### Calculated density, heat capacity at 300 K, Poisson's ratio and Grüneisen parameter of crystals that contain magnesium

The table lists the density, heat capacity at 300 K, Poisson's ratio and Grüneisen parameter of 16 crystals that contain magnesium, calculated with PET-OMAD-S in UPET.

```json
[
  {"crystal": "KMgH3", "structure": "cubic perovskite", "density (g/cm³)": 1.75, "isobaric heat capacity at 300 K (J/(K·mol of atoms))": 14.84, "Poisson's ratio": 0.15, "Grüneisen parameter at 300 K": 0.89},
  {"crystal": "Li4Mg3ZnAs4", "structure": "P-43m", "density (g/cm³)": 3.43, "isobaric heat capacity at 300 K (J/(K·mol of atoms))": 22.90, "Poisson's ratio": 0.20, "Grüneisen parameter at 300 K": 1.24},
  {"crystal": "Ca2Mg3CdSb4", "structure": "Cm", "density (g/cm³)": 4.52, "isobaric heat capacity at 300 K (J/(K·mol of atoms))": 24.33, "Poisson's ratio": 0.24, "Grüneisen parameter at 300 K": 1.41},
  {"crystal": "MgGeN2", "structure": "I-42d", "density (g/cm³)": 4.40, "isobaric heat capacity at 300 K (J/(K·mol of atoms))": 17.48, "Poisson's ratio": 0.28, "Grüneisen parameter at 300 K": 0.76},
  {"crystal": "LuMg3Sc2", "structure": "P-3m1", "density (g/cm³)": 4.00, "isobaric heat capacity at 300 K (J/(K·mol of atoms))": 24.00, "Poisson's ratio": 0.29, "Grüneisen parameter at 300 K": 1.27},
  {"crystal": "MgGeN2", "structure": "R3m", "density (g/cm³)": 4.33, "isobaric heat capacity at 300 K (J/(K·mol of atoms))": 17.69, "Poisson's ratio": 0.29, "Grüneisen parameter at 300 K": 0.97},
  {"crystal": "MgGeP2", "structure": "I-42d", "density (g/cm³)": 3.01, "isobaric heat capacity at 300 K (J/(K·mol of atoms))": 21.88, "Poisson's ratio": 0.31, "Grüneisen parameter at 300 K": 0.48},
  {"crystal": "MgZn3Se4", "structure": "P-43m", "density (g/cm³)": 4.78, "isobaric heat capacity at 300 K (J/(K·mol of atoms))": 23.58, "Poisson's ratio": 0.32, "Grüneisen parameter at 300 K": 0.66},
  {"crystal": "MgNi3C", "structure": "Pm-3m", "density (g/cm³)": 6.57, "isobaric heat capacity at 300 K (J/(K·mol of atoms))": 21.10, "Poisson's ratio": 0.32, "Grüneisen parameter at 300 K": 1.76},
  {"crystal": "MgZnTe2", "structure": "P3m1", "density (g/cm³)": 4.68, "isobaric heat capacity at 300 K (J/(K·mol of atoms))": 23.78, "Poisson's ratio": 0.33, "Grüneisen parameter at 300 K": 0.40},
  {"crystal": "Mg4AgPd3Sb4", "structure": "P-43m", "density (g/cm³)": 6.67, "isobaric heat capacity at 300 K (J/(K·mol of atoms))": 24.34, "Poisson's ratio": 0.34, "Grüneisen parameter at 300 K": 1.78},
  {"crystal": "MgAuSb", "structure": "half-Heusler", "density (g/cm³)": 8.48, "isobaric heat capacity at 300 K (J/(K·mol of atoms))": 24.85, "Poisson's ratio": 0.35, "Grüneisen parameter at 300 K": 2.20},
  {"crystal": "MgCd2Te2Se", "structure": "P3m1", "density (g/cm³)": 5.10, "isobaric heat capacity at 300 K (J/(K·mol of atoms))": 24.06, "Poisson's ratio": 0.35, "Grüneisen parameter at 300 K": 0.39},
  {"crystal": "MgTe", "structure": "wurtzite", "density (g/cm³)": 3.78, "isobaric heat capacity at 300 K (J/(K·mol of atoms))": 23.50, "Poisson's ratio": 0.36, "Grüneisen parameter at 300 K": 0.10},
  {"crystal": "MgS", "structure": "zinc blende", "density (g/cm³)": 2.08, "isobaric heat capacity at 300 K (J/(K·mol of atoms))": 22.05, "Poisson's ratio": 0.36, "Grüneisen parameter at 300 K": 0.54},
  {"crystal": "MgHg", "structure": "CsCl type", "density (g/cm³)": 9.21, "isobaric heat capacity at 300 K (J/(K·mol of atoms))": 25.34, "Poisson's ratio": 0.37, "Grüneisen parameter at 300 K": 2.12}
]
```

No crystal in the table exceeds MgHg in density, at 9.21 g/cm³, and none falls below KMgH3, at 1.75 g/cm³. Crystals with a higher heat capacity at 300 K tend to have a higher density as well. One departure from this trend concerns LuMg3Sc2 and MgNi3C. Although the heat capacity at 300 K of LuMg3Sc2 is higher (24.00 J/(K·mol of atoms) versus 21.10 J/(K·mol of atoms)), its density is lower (4.00 g/cm³ versus 6.57 g/cm³). Li4Mg3ZnAs4 and MgGeN2 (I-42d) also break the trend: the heat capacity at 300 K of Li4Mg3ZnAs4 is higher, at 22.90 J/(K·mol of atoms) compared with 17.48 J/(K·mol of atoms), yet its density is lower, at 3.43 g/cm³ compared with 4.40 g/cm³.